Each row is one of 9 crystals with the fcc structure. The columns hold the bulk modulus, elastic constant C11, volume per atom and density. We calculated them in LAMMPS with MEAM.

```json
[
  {"crystal": "Li", "bulk modulus (GPa)": 13.02, "C11 (GPa)": 16, "volume per atom (Å³)": 21.3, "density (g/cm³)": 0.542},
  {"crystal": "Mg", "bulk modulus (GPa)": 36.76, "C11 (GPa)": 52, "volume per atom (Å³)": 23.2, "density (g/cm³)": 1.740},
  {"crystal": "Al", "bulk modulus (GPa)": 79.56, "C11 (GPa)": 115, "volume per atom (Å³)": 16.5, "density (g/cm³)": 2.708},
  {"crystal": "Ti", "bulk modulus (GPa)": 108.65, "C11 (GPa)": 149, "volume per atom (Å³)": 17.6, "density (g/cm³)": 4.503},
  {"crystal": "Co", "bulk modulus (GPa)": 194.66, "C11 (GPa)": 279, "volume per atom (Å³)": 11.1, "density (g/cm³)": 8.850},
  {"crystal": "Ni", "bulk modulus (GPa)": 187.96, "C11 (GPa)": 262, "volume per atom (Å³)": 10.9, "density (g/cm³)": 8.928},
  {"crystal": "Cu", "bulk modulus (GPa)": 142.30, "C11 (GPa)": 176, "volume per atom (Å³)": 11.8, "density (g/cm³)": 8.947},
  {"crystal": "Pt", "bulk modulus (GPa)": 289.25, "C11 (GPa)": 359, "volume per atom (Å³)": 15.0, "density (g/cm³)": 21.555},
  {"crystal": "Ir", "bulk modulus (GPa)": 371.75, "C11 (GPa)": 600, "volume per atom (Å³)": 14.2, "density (g/cm³)": 22.548}
]
```

The order by the bulk modulus and the order by the elastic constant C11 are the same, without exception. Of all crystals here, Ir has the highest elastic constant C11: 600 GPa. Li has the lowest elastic constant C11: 16 GPa.